Below are minimum direct gap, mean nearest-neighbour distance and surface energy of 10 films with (110) faces, calculated with LDA using Quantum ESPRESSO.

```
crystal        crystal structure    film  minimum direct gap (eV)  mean nearest-neighbour distance (Å)  surface energy (J/m²)
InP(110)             zinc blende  12.4 Å                      1.0                               2.5031                    0.8
Sc2InN3(110)              I4/mmm   4.5 Å                      1.1                               2.1365                    1.2
ScAlN2(110)               P4/mmm   6.4 Å                      1.3                               2.0472                    1.3
Pb2SeS(110)               P4/mmm   6.0 Å                      1.3                               2.6909                    0.3
CdTe(110)            zinc blende   4.5 Å                      1.9                               2.7136                    0.3
TiO2(110)               P4_2/mnm  12.9 Å                      2.1                               1.8535                    0.8
NbBO4(110)              I4_1/amd   4.4 Å                      2.6                               1.5659                    1.8
In2Si2O7(110)               C2/m  15.4 Å                      2.7                               1.7090                    1.1
HfSiO4(110)             I4_1/amd   4.6 Å                      4.0                               1.7148                    1.6
SiO2(110)                 rutile   5.9 Å                      4.3                               1.6883                    1.3
```

On the whole, minimum direct gap runs against mean nearest-neighbour distance: where the mean nearest-neighbour distance is larger, the minimum direct gap tends to be smaller. CdTe(110) and Sc2InN3(110) go against this: CdTe(110) has the larger mean nearest-neighbour distance of the two (2.7136 Å against 2.1365 Å), yet its minimum direct gap is larger, 1.9 eV against 1.1 eV. The mean nearest-neighbour distance barely separates In2Si2O7(110) (1.7090 Å) from SiO2(110) (1.6883 Å), whereas the minimum direct gap does: 2.7 eV against 4.3 eV.